**Crystals with the Heusler structure that contain bismuth: mean nearest-neighbour distance and density**

The mean nearest-neighbour distance and density given here for 6 crystals with the Heusler structure that contain bismuth are computed values. They come from PBEsol calculations carried out with SIESTA 5.4.2. Unlike the other columns, the mean atomic mass is not computed. It is fixed by the composition.

| crystal | mean atomic mass (u) | mean nearest-neighbour distance (Å) | density (g/cm³) |
|---|---|---|---|
| NaLi2Bi | 61 | 3.0097 | 4.9 |
| LiIn2Bi | 111 | 3.2552 | 7.0 |
| NaTl2Bi | 160 | 3.3658 | 9.1 |
| LiAg2Bi | 108 | 2.9418 | 9.1 |
| LiTl2Bi | 156 | 3.3053 | 9.3 |
| NiCu2Bi | 99 | 2.6892 | 10.9 |

The mean nearest-neighbour distance generally increases with the mean atomic mass. This holds for most, though not necessarily all, of the crystals. An example against the trend is LiAg2Bi. Its mean atomic mass of 108 u exceeds the 61 u of NaLi2Bi. Its mean nearest-neighbour distance of 2.9418 Å is nonetheless smaller than that of NaLi2Bi, which is 3.0097 Å. The mean nearest-neighbour distance of NaTl2Bi is the largest in this set, at 3.3658 Å. At the other end, NiCu2Bi has a mean nearest-neighbour distance of 2.6892 Å.